For 10 crystals of space group I4/mmm, the elastic constant C33 and transverse speed of sound were calculated with PET-OMat-S using UPET. The results are tabulated below. Mean atomic mass was not a result of the runs. It was worked out from each formula.

| crystal | C33 (GPa) | transverse speed of sound (km/s) | mean atomic mass (u) |
|---|---|---|---|
| Sc2AlN3 | 365.1 | 6.1 | 26.49 |
| Ti2NbCN2 | 541.4 | 5.0 | 38.11 |
| Ti2Nb3N5 | 516.7 | 4.1 | 44.45 |
| Nb3CN2 | 520.5 | 4.2 | 53.12 |
| CsTi2P2 | 46.6 | 2.1 | 58.12 |
| CoCu8 | 183.1 | 2.4 | 63.03 |
| Cu4Ag3 | 119.9 | 1.7 | 82.54 |
| Hf4NbC5 | 520.5 | 3.9 | 86.69 |
| CaMnBiAs | 62.9 | 1.9 | 94.73 |
| Ta3Mo2 | 328.0 | 2.0 | 146.95 |

The transverse speed of sound ranged from 1.7 km/s for Cu4Ag3 up to 6.1 km/s for Sc2AlN3. The table showed a tendency for the mean atomic mass to be lower in crystals whose transverse speed of sound was higher. Hf4NbC5 and CsTi2P2 were one exception. Although Hf4NbC5 had the higher transverse speed of sound (3.9 km/s, against 2.1 km/s for CsTi2P2), its mean atomic mass of 86.69 u was higher than the 58.12 u of CsTi2P2. The mean transverse speed of sound was 4.8 km/s among the 4 crystals that contain nitrogen and 2.3 km/s among the rest.